### Computed band gap and volume per atom of selected crystals of space group I222

For 10 crystals of space group I222, the band gap and volume per atom were calculated with PBEsol, using VASP, and are listed in the table. The column for mean atomic mass needs no calculation, since the formula determines it.

```
crystal        mean atomic mass (u)  band gap (eV)  volume per atom (Å³)
Hf2Ti4SiGeO16                    38            2.3                  11.5
Li2VSe2                          45            0.0                  20.3
Zr6HfMoO16                       45            0.0                  14.0
HfTa4NbSi12                      74            0.0                  14.5
GaInSe2                          86            0.0                  24.4
Al2GaInTe4                       94            0.0                  27.3
Cs4VGaAs4                        95            0.0                  34.8
BaAg2SnSe4                       98            0.0                  27.4
AlGaIn2Te4                      105            0.0                  28.1
GaIn2TlTe4                      127            0.0                  30.0
```

The largest volume per atom in the table belongs to Cs4VGaAs4, at 34.8 Å³, and the smallest to Hf2Ti4SiGeO16, at 11.5 Å³. Crystals with a larger volume per atom tend to have a higher mean atomic mass as well.

Compare Cs4VGaAs4 with AlGaIn2Te4: the volume per atom is 34.8 Å³ for Cs4VGaAs4 and 28.1 Å³ for AlGaIn2Te4, so Cs4VGaAs4 has the larger volume per atom. Its mean atomic mass, however, is lower, 95 u against 105 u. The mean volume per atom is 13.3 Å³ among the 3 crystals that contain hafnium and 27.5 Å³ among those that do not. Whether every crystal here can be made is beyond what these calculations show. Some of them exist only on paper.